The following table contains calculated values of band gaps for 8 crystals of space group R3. The calculations were carried out in GPAW 26.7.0 with LDA. For the relaxation of the crystal structures, which was done before these calculations, PBE had been used. Unlike the other values, the mean atomic mass is not a calculated result. It is taken from the formula.

```
crystal	band gap (eV)	mean atomic mass (u)
VAl3O6	0.00	22.79
ScGaBi2O6	2.94	62.86
Co6NiPtSi8	0.00	52.00
Li2NbPO6	3.08	23.38
Li2NbBiO6	1.44	41.18
Li2NbAsO6	2.71	27.77
Li2NbSbO6	2.85	32.45
NaLiTa2O6	3.23	48.78
```

- The series Li2NbPO6 3.08 eV, Li2NbAsO6 2.71 eV, Li2NbSbO6 2.85 eV, Li2NbBiO6 1.44 eV shows that moving one element down its group of the periodic table does not always shift the band gap the same way.
- In this table, band gap and mean atomic mass are not related in any clear way.
- When the mean band gap is taken separately, 2.66 eV is obtained for the 5 crystals that contain lithium and 0.98 eV for the others.

It should be remembered that LDA usually gives band gaps that are smaller than the measured values. Some of the crystals considered here exist only on paper, and calculations of this kind cannot show whether all of them can be made.